## Calculated change in volume per atom, gap between filled and empty levels and distance to the site's neighbours for point defects in crystals that contain oxygen

The table lists the change in volume per atom, gap between filled and empty levels and distance to the site's neighbours of 7 point defects in crystals that contain oxygen, calculated with PBEsol in the unnamed plane-wave code.

```
crystal  crystal structure                      defect  change in volume (%)  gap between filled and empty levels (eV)  mean distance to neighbours (Å)
ZnCdO2              Pmn2_1  Al-doped, cell of 32 atoms                  -0.5                                      0.00                             1.80
WO3                 P6/mmm                    11.1% Pt                  -0.2                                      0.00                             1.91
LiNbO3                 R-3  Ru-doped, cell of 40 atoms                  -0.9                                      1.02                             1.96
Ta2O5                 Pmmn                    6.25% Sb                  -0.1                                      2.23                             1.99
MgZn3O4                 Cm  Sn-doped, cell of 48 atoms                   2.1                                      0.57                             2.18
Cu2O                 Pn-3m  Cd-doped, cell of 24 atoms                   3.2                                      0.00                             2.25
Sr3MoO6             P2_1/c   S-doped, cell of 40 atoms                   2.1                                      1.89                             2.51
```

S-doped Sr3MoO6 has the largest distance to the site's neighbours in the table, 2.51 Å, and Al-doped ZnCdO2 the smallest, 1.80 Å. A larger distance to the site's neighbours tends to go with a larger change in volume per atom. Ru-doped LiNbO3 and Al-doped ZnCdO2 go against this tendency: Ru-doped LiNbO3 has the larger distance to the site's neighbours (1.96 Å against 1.80 Å), yet its change in volume per atom is smaller (-0.9 % against -0.5 %).